Listed here are 10 crystals that contain tin with their density, mean nearest-neighbour distance and band gap, all calculated with r2SCAN using the unnamed plane-wave code.

```
crystal,density (g/cm³),mean nearest-neighbour distance (Å),band gap (eV)
TiSiSnO6 (P1),3.676,1.7106,4.1
ZrHfSn2O8 (Pmmm),7.072,2.0750,2.7
LaAlSnPbO6 (F-43m),8.038,2.0882,3.9
Ti3SnPb2O9 (P-3m1),7.492,2.1220,1.6
Si2GeSn (P31m),4.267,2.4345,0.5
SiGe8Sn (Cm),5.122,2.4505,0.3
PdSnCl6 (R-3),3.777,2.4767,0.0
CdSn5S6 (C2/m),5.132,2.7456,0.4
Li5Sn2 (R-3m),3.577,2.7812,0.0
InAg2Sn (P2/m),8.731,2.9304,0.0
```

On the whole, a larger mean nearest-neighbour distance goes with a smaller band gap. One departure from the tendency involves LaAlSnPbO6 and ZrHfSn2O8. Although LaAlSnPbO6 has the larger mean nearest-neighbour distance of the two, at 2.0882 Å against 2.0750 Å, its band gap of 3.9 eV is larger than the 2.7 eV of ZrHfSn2O8. Although their mean nearest-neighbour distances are almost equal, at 2.0882 Å and 2.1220 Å, LaAlSnPbO6 and Ti3SnPb2O9 differ clearly in band gap: 3.9 eV against 1.6 eV.